**Data memo: formation energy, density of states near the Fermi level and volume per atom of crystals of space group Amm2**

For each of 10 crystals of space group Amm2, the formation energy, density of states near the Fermi level and volume per atom were calculated with BEEF-vdW using VASP and are given in the table below.

\begin{tabular}{lrrr}
\hline
crystal & formation energy (eV/atom) & DOS within 0.2 eV of the Fermi level (states/eV per atom) & volume per atom (Å³) \\
\hline
La2SiGe & -0.7566 & 0.935 & 26.525 \\
Nb2PtW & -0.1656 & 1.054 & 16.997 \\
CdAu2GeS4 & -0.1483 & 0.339 & 24.494 \\
La2AlSi & -0.5862 & 0.960 & 27.361 \\
Ti2Pd3MoGe3 & -0.4346 & 0.843 & 15.868 \\
PtWMo2 & -0.0376 & 0.862 & 15.786 \\
La2InSi & -0.5467 & 1.048 & 29.618 \\
PtRu2W & -0.0576 & 0.831 & 14.938 \\
La2ZnSi & -0.5191 & 0.963 & 26.802 \\
Ti2TaPd3Ge3 & -0.5102 & 0.580 & 16.057 \\
\hline
\end{tabular}

Sorting by volume per atom shows a tendency: a larger volume per atom is usually paired with a lower formation energy. CdAu2GeS4 departs from the tendency relative to Ti2Pd3MoGe3: a larger volume per atom (24.494 Å³ against 15.868 Å³) with a higher formation energy (-0.1483 eV/atom against -0.4346 eV/atom). Mean volume per atom: 27.576 Å³ for the 4 crystals that contain lanthanum, 17.357 Å³ for the rest.